This table holds mean nearest-neighbour distance, density and formation energy for 10 crystals that contain ruthenium, all calculated in Quantum ESPRESSO at the PBE level.

| crystal | structure | mean nearest-neighbour distance (Å) | density (g/cm³) | formation energy (eV/atom) |
|---|---|---|---|---|
| CoPdRuSi6 | I4mm | 2.38 | 5.46 | -0.3175 |
| TiRuO3 | R-3 | 2.00 | 6.20 | -1.8420 |
| Al2RhRu | P4/mmm | 2.58 | 7.91 | -0.8793 |
| TiNbAl2Ru4 | P4/mmm | 2.64 | 8.59 | -0.6637 |
| Ir3RuO8 | R-3 | 2.01 | 11.28 | -0.7567 |
| Nb2Ru9Mo | P4/mmm | 2.72 | 11.31 | -0.0976 |
| CoRu11 | Pmm2 | 2.63 | 11.98 | 0.0332 |
| Ta3Nb4Ru7 | P4mm | 2.72 | 11.99 | -0.2601 |
| CdAu2Ru2Ge | P-6m2 | 2.66 | 13.16 | 0.2743 |
| PtRu2 | Immm | 2.66 | 15.33 | 0.0079 |

As a rule, the density is higher in crystals whose formation energy is higher. Compare CoPdRuSi6 and Al2RhRu: formation energy is -0.3175 eV/atom and -0.8793 eV/atom, density is 5.46 g/cm³ and 7.91 g/cm³. So CoPdRuSi6 has the higher formation energy but the lower density.